Computed electron affinity and minimum direct gap in films that contain oxygen

This table summarizes calculated values of electron affinity and minimum direct gap for 17 films that contain oxygen. Each value comes from HSE06, as implemented in VASP 6.6.1. Structural relaxation had been carried out beforehand with PBE, and these structures were used without change.

```
crystal          crystal structure    film  electron affinity (eV)  minimum direct gap (eV)
ZnCdO2(11-20)                 P3m1   6.9 Å                    4.57                      2.2
Ge2N2O(010)                 Cmc2_1   8.8 Å                    4.49                      2.9
NbCuO3(100)                   C2/m  10.2 Å                    3.74                      2.6
NaLuO2(001)               I4_1/amd   5.0 Å                    1.51                      4.1
SrBiBrO2(100)                 Cmcm  11.7 Å                    4.22                      2.7
Cs2O(11-20)                   R-3m  10.7 Å                    1.35                      1.4
TiO2(100)                     C2/m  11.7 Å                    4.23                      4.5
La2TeO2(101)                I4/mmm  11.8 Å                    1.07                      2.1
PbSb2O6(11-20)               P-31m  10.8 Å                    4.60                      3.5
AlInCdO4(11-20)                R3m   6.7 Å                    4.43                      2.7
GeO2(100)                   rutile   6.7 Å                    5.96                      3.9
Bi2SeO2(100)                I4/mmm   7.9 Å                    3.23                      2.3
SnSiO4(100)                    I-4   5.3 Å                    4.79                      4.3
ScAlO3(100)                   C2/m  12.5 Å                    1.53                      6.3
SiO2(110)                   rutile  15.0 Å                    3.65                      5.6
SiGeO4(110)                 C222_1  15.2 Å                    3.78                      5.9
ZrO2(100)                 P4_2/nmc  16.3 Å                    1.67                      5.1
```

There is no evident connection here between the electron affinity and the minimum direct gap. Consider NbCuO3(100) and SiGeO4(110): their electron affinities nearly coincide (3.74 eV and 3.78 eV), whereas the minimum direct gap is 2.6 eV for the former and 5.9 eV for the latter.